The table lists the volume per atom and density of 12 crystals of two elements, calculated with PBE in the unnamed code. The mean atomic mass is not a calculated result. It follows from the formula.

```
crystal             mean atomic mass (u)  volume per atom (Å³)  density (g/cm³)
LiH2 (Fddd)                          3.0                   6.8             0.73
FeSi (CsCl type)                    42.0                  10.5             6.64
BeMo (rock salt)                    52.5                  12.2             7.11
Ag3B (P-6m2)                        83.6                  15.3             9.08
CaB (CsCl type)                     25.4                  17.4             2.43
Hf4F3 (P-3m1)                      110.1                  17.6            10.37
NbAs (rock salt)                    83.9                  18.4             7.57
Hf2S (P6_3/mmc)                    129.7                  19.6            11.01
TiIn4 (P6/mmm)                     101.4                  26.2             6.44
TiTe2 (Pnnm)                       101.0                  26.9             6.23
SnSb3 (I4/mmm)                     121.0                  28.1             7.14
ScBi (zinc blende)                 127.0                  38.3             5.51
```

Of all entries, ScBi has the largest volume per atom, at 38.3 Å³, and LiH2 the smallest, at 6.8 Å³. The tendency is clear but not strict: a larger volume per atom usually means a higher mean atomic mass.

CaB goes against this: its volume per atom is larger than that of BeMo (17.4 Å³ against 12.2 Å³), yet its mean atomic mass is lower (25.4 u against 52.5 u). CaB (volume per atom 17.4 Å³) and Hf4F3 (volume per atom 17.6 Å³) are close in volume per atom but differ clearly in mean atomic mass, 25.4 u against 110.1 u.